## Table of lattice parameter b and lattice parameter a, crystals of space group Ima2

For 7 crystals of space group Ima2, the lattice parameter b and lattice parameter a were calculated with Stillinger-Weber using LAMMPS 22 Jul 2025. The results are collected in the following table.

| crystal | b (Å) | a (Å) |
|---|---|---|
| Zn2SeS | 7.88 | 7.85 |
| CdZnS2 | 7.90 | 7.96 |
| ZnCd3SeS3 | 8.19 | 8.18 |
| CdHgS2 | 8.27 | 8.27 |
| CdHgSeS | 8.42 | 8.41 |
| ZnCdTeSe | 8.61 | 8.58 |
| Cd3HgTe3S | 8.95 | 8.91 |

Ordered by lattice parameter a, the crystals appear in exactly the same sequence as when ordered by lattice parameter b, without exception. Averaged over the 4 crystals that contain zinc, the lattice parameter a is 8.14 Å. For the others the average is 8.53 Å.